Crystals that contain zirconium and their volume per atom, formation energy, basal-plane Drude plasma energy and basal-plane product of resistivity and mean free path

For 8 crystals that contain zirconium we ran PBEsol calculations in the unnamed code. The table shows the resulting volume per atom, formation energy, basal-plane Drude plasma energy and basal-plane product of resistivity and mean free path.

```
crystal	structure	volume per atom (Å³)	formation energy (eV/atom)	basal-plane Drude plasma energy (eV)	basal-plane product of resistivity and mean free path (×10⁻¹⁶ Ω m²)
ZrVSi2	P4/mmm	16.71	-0.2505	3.397	13.933
Zr3C2	P-3m1	15.28	-0.8016	3.758	13.912
ZrTaCu2	P-6m2	15.80	0.2353	4.397	13.291
ZrHfSiB	P4/mmm	16.45	-0.4130	5.441	11.607
ZrNi2Si2	I4/mmm	13.41	-0.9001	4.601	11.469
ZrHfAlN3	I4mm	10.74	-1.5641	6.600	9.700
ZrIn	P4/nmm	22.39	-0.1492	5.061	8.077
ZrSi2N3	P-3m1	9.24	-0.7357	7.203	7.118
```

The formation energy ranges from -1.5641 eV/atom for ZrHfAlN3 up to 0.2353 eV/atom for ZrTaCu2. If you compare pairs of crystals, the one with the higher formation energy mostly also has the larger volume per atom. Compare ZrTaCu2 with ZrVSi2: ZrTaCu2 has a higher formation energy (0.2353 eV/atom versus -0.2505 eV/atom), and still its volume per atom of 15.80 Å³ is smaller than the 16.71 Å³ of ZrVSi2.